**Films with (10-10) faces: density of states near the Fermi level and surface energy**

Set: 11 films with (10-10) faces. Quantities: density of states near the Fermi level and surface energy. Source: PBE calculations in CP2K.

```json
[
  {"crystal": "Pt2Ge(10-10)", "crystal structure": "P-62m", "film": "11.8 Å", "DOS within 0.2 eV of the Fermi level (states/eV per atom)": 0.322, "surface energy (J/m²)": 1.26},
  {"crystal": "LaY(10-10)", "crystal structure": "R-3m", "film": "7.4 Å", "DOS within 0.2 eV of the Fermi level (states/eV per atom)": 1.875, "surface energy (J/m²)": 0.93},
  {"crystal": "Hf2CO(10-10)", "crystal structure": "R-3m", "film": "4.7 Å", "DOS within 0.2 eV of the Fermi level (states/eV per atom)": 0.464, "surface energy (J/m²)": 2.31},
  {"crystal": "RuMoP(10-10)", "crystal structure": "P-62m", "film": "21.0 Å", "DOS within 0.2 eV of the Fermi level (states/eV per atom)": 0.913, "surface energy (J/m²)": 2.48},
  {"crystal": "Hf(10-10)", "crystal structure": "hcp", "film": "16.6 Å", "DOS within 0.2 eV of the Fermi level (states/eV per atom)": 1.086, "surface energy (J/m²)": 1.91},
  {"crystal": "PdTe2(10-10)", "crystal structure": "CdI2 type", "film": "17.6 Å", "DOS within 0.2 eV of the Fermi level (states/eV per atom)": 0.480, "surface energy (J/m²)": 0.44},
  {"crystal": "W2MoN3(10-10)", "crystal structure": "P-62m", "film": "17.2 Å", "DOS within 0.2 eV of the Fermi level (states/eV per atom)": 0.552, "surface energy (J/m²)": 2.03},
  {"crystal": "NiPdSi(10-10)", "crystal structure": "P-62m", "film": "10.6 Å", "DOS within 0.2 eV of the Fermi level (states/eV per atom)": 0.341, "surface energy (J/m²)": 1.76},
  {"crystal": "TaN(10-10)", "crystal structure": "P-62m", "film": "7.6 Å", "DOS within 0.2 eV of the Fermi level (states/eV per atom)": 0.381, "surface energy (J/m²)": 2.74},
  {"crystal": "TiCuSn(10-10)", "crystal structure": "P6_3mc", "film": "15.3 Å", "DOS within 0.2 eV of the Fermi level (states/eV per atom)": 0.697, "surface energy (J/m²)": 1.23},
  {"crystal": "Hf2NbN3(10-10)", "crystal structure": "P-3m1", "film": "11.0 Å", "DOS within 0.2 eV of the Fermi level (states/eV per atom)": 0.391, "surface energy (J/m²)": 2.45}
]
```

Of all entries, TaN(10-10) shows the highest surface energy, 2.74 J/m². At the other end is PdTe2(10-10), with 0.44 J/m². In this set, the density of states near the Fermi level does not follow the surface energy. Mean surface energy: 2.41 J/m² for the 3 crystals that contain nitrogen, 1.54 J/m² for the others.